This brief covers 9 crystals that contain germanium. Their band gap and volume per atom were calculated with HSEsol+SOC, run in the unnamed code. Mean atomic masses are taken from the formulae, not from the calculations.

```
crystal            mean atomic mass (u)  band gap (eV)  volume per atom (Å³)
ZnGeP2 (I-42d)                       50           1.80                  19.6
TiPtSiGe (Pmn2_1)                    86           0.00                  15.5
NiPtSiGe (Pmn2_1)                    89           0.00                  13.8
CoPtSiGe (Pmn2_1)                    89           0.00                  13.5
Ge5SnN8 (Pm)                         42           3.24                  12.7
SiGe4SnN8 (Pm)                       39           3.56                  12.4
TiNb2GeC4 (P3m1)                     44           0.00                  13.0
Si3Ge2SnN8 (Pm)                      33           4.21                  11.8
Si2Ge3SnN8 (Pm)                      36           3.89                  12.1
```

The largest volume per atom belongs to ZnGeP2 and the smallest volume per atom to Si3Ge2SnN8. On the whole, the mean atomic mass rises with the volume per atom. Compare ZnGeP2 with CoPtSiGe: the volume per atom is 19.6 Å³ against 13.5 Å³, so larger for ZnGeP2, while the mean atomic mass of ZnGeP2 is lower, 50 u against 89 u. Splitting the table, the 4 crystals that contain tin give a mean volume per atom of 12.2 Å³, and the rest give 15.1 Å³.